### Ionisation energy and band gap for films that contain tellurium

The table below lists 8 films that contain tellurium with their ionisation energy and band gap. All values were calculated with PBE0@PBE in GPAW. The crystal structures had been relaxed with PBEsol before these calculations.

| crystal | crystal structure | film | ionisation energy (eV) | band gap (eV) |
|---|---|---|---|---|
| PbTe(110) | rock salt | 13.6 Å | 5.31 | 1.80 |
| Ge3TeSeS(11-20) | P3m1 | 5.9 Å | 5.31 | 1.59 |
| Ge2SnPb3Te6(110) | – | 10 Å, Ge at the surface | 5.03 | 1.34 |
| CaPbTe2(11-20) | R-3m | 9.0 Å | 5.31 | 2.65 |
| Zn2TeS(11-20) | R3m | 4.0 Å | 6.75 | 4.36 |
| ZnCdTe2(11-20) | R3m | 6.6 Å | 6.07 | 2.97 |
| Zn2TeSe(110) | – | 8 Å, Te at the surface | 5.97 | 3.28 |
| Ge2TeS(010) | Cm | 4.0 Å | 5.49 | 2.12 |

The ionisation energy ranges from 5.03 eV for Ge2SnPb3Te6(110) up to 6.75 eV for Zn2TeS(11-20). Crystals with a higher ionisation energy tend to have a larger band gap as well, though not in every case. An example that breaks the pattern: ZnCdTe2(11-20) (ionisation energy 6.07 eV, band gap 2.97 eV) and Zn2TeSe(110) (ionisation energy 5.97 eV, band gap 3.28 eV). Although the ionisation energy of ZnCdTe2(11-20) is higher, its band gap is smaller. Taking only the 3 crystals that contain zinc, the mean ionisation energy comes to 6.26 eV. The rest of the table gives 5.29 eV.